We ran PBEsol calculations in CP2K on 10 crystals that contain cadmium and collected their volume per atom and density in the table below. Keep in mind that the mean atomic mass is fixed by the formula and is not an output of the calculations.

| crystal | mean atomic mass (u) | volume per atom (Å³) | density (g/cm³) |
|---|---|---|---|
| BaCdPb2 (Amm2) | 166.03 | 37.3 | 7.4 |
| CdHg3Te4 (R3m) | 153.07 | 35.5 | 7.2 |
| KYCd2Cl8 (Cm) | 53.04 | 27.3 | 3.2 |
| Cd2TeSe (R-3m) | 107.85 | 25.2 | 7.1 |
| ZnCdHg2S4 (Cm) | 88.40 | 23.8 | 6.2 |
| CdSe (NiAs type) | 95.69 | 23.2 | 6.9 |
| CdGeSbN (P3m1) | 80.20 | 22.3 | 6.0 |
| CdZnS2 (P-4m2) | 60.48 | 22.2 | 4.5 |
| ScInCdC2 (P-4m2) | 59.24 | 17.1 | 5.8 |
| Zn2CdHg3O6 (P3m1) | 78.41 | 15.2 | 8.5 |

The density ranges from 3.2 g/cm³ for KYCd2Cl8 up to 8.5 g/cm³ for Zn2CdHg3O6. The density and the mean atomic mass mostly rise together here, with a few crystals out of step. An exception to watch for is Zn2CdHg3O6. Its density of 8.5 g/cm³ is above the 7.1 g/cm³ of Cd2TeSe, and still its mean atomic mass (78.41 u) is lower than that of Cd2TeSe (107.85 u). The lower density of Cd2TeSe compared with Zn2CdHg3O6, despite its heavier atoms, comes from the room they take up: 25.2 Å³ per atom against 15.2 Å³. Density is the mean atomic mass divided by the volume per atom, so nothing else is needed to explain it. The mean density is 7.3 g/cm³ among the 3 crystals that contain mercury and 5.8 g/cm³ among the rest. Although CdHg3Te4 and Cd2TeSe are close in density (7.2 g/cm³ and 7.1 g/cm³), they are well apart in mean atomic mass (153.07 u and 107.85 u).